# Net spin moment per atom and band gap of crystals that contain rubidium

We calculated the net spin moment per atom and band gap of 11 crystals that contain rubidium with PBEsol, running the calculations in GPAW. The table gathers the results. The geometry of each crystal comes from an earlier relaxation with PBE, a separate method. Note the difference in origin: the mean atomic mass follows from the formula, not from the calculations.

<table>
<tr><th>crystal</th><th>mean atomic mass (u)</th><th>net moment per atom (μB)</th><th>band gap (eV)</th></tr>
<tr><td>Rb2MnTe2 (Ibam)</td><td>96</td><td>1.00</td><td>0.9</td></tr>
<tr><td>Rb2MnSe2 (Ibam)</td><td>77</td><td>1.00</td><td>1.1</td></tr>
<tr><td>RbMnCuS2 (I-4m2)</td><td>54</td><td>1.00</td><td>0.4</td></tr>
<tr><td>Rb2MnS2 (Ibam)</td><td>58</td><td>1.00</td><td>1.0</td></tr>
<tr><td>RbVCl3 (P6_3/mmc)</td><td>49</td><td>0.60</td><td>0.3</td></tr>
<tr><td>RbScFeN2 (P-4m2)</td><td>43</td><td>0.45</td><td>0.0</td></tr>
<tr><td>Rb4MoSe4 (P-43m)</td><td>84</td><td>0.22</td><td>0.2</td></tr>
<tr><td>Rb4MoS4 (P-43m)</td><td>63</td><td>0.22</td><td>0.3</td></tr>
<tr><td>Rb4MoSe2S2 (Cmm2)</td><td>73</td><td>0.22</td><td>0.2</td></tr>
<tr><td>RbAlCuN2 (P-4m2)</td><td>41</td><td>0.07</td><td>0.0</td></tr>
<tr><td>Rb4CoAuC4 (P-3m1)</td><td>65</td><td>0.03</td><td>0.0</td></tr>
</table>

There is a tendency here, though not a strict law. A larger net spin moment per atom generally goes with a larger band gap. Not every pair follows this rule. RbScFeN2 has a larger net spin moment per atom than Rb4MoSe4 (0.45 μB against 0.22 μB), yet its band gap is smaller: 0.0 eV against 0.2 eV. In Rb2MnS2 1.0 eV, Rb2MnSe2 1.1 eV, Rb2MnTe2 0.9 eV, a single element moves down its group at each step, yet the band gap goes up at some steps and down at others.

With PBEsol, calculated band gaps are usually smaller than those found by measurement. We cannot tell from these calculations whether all of the crystals can be made. Some of them exist only on paper.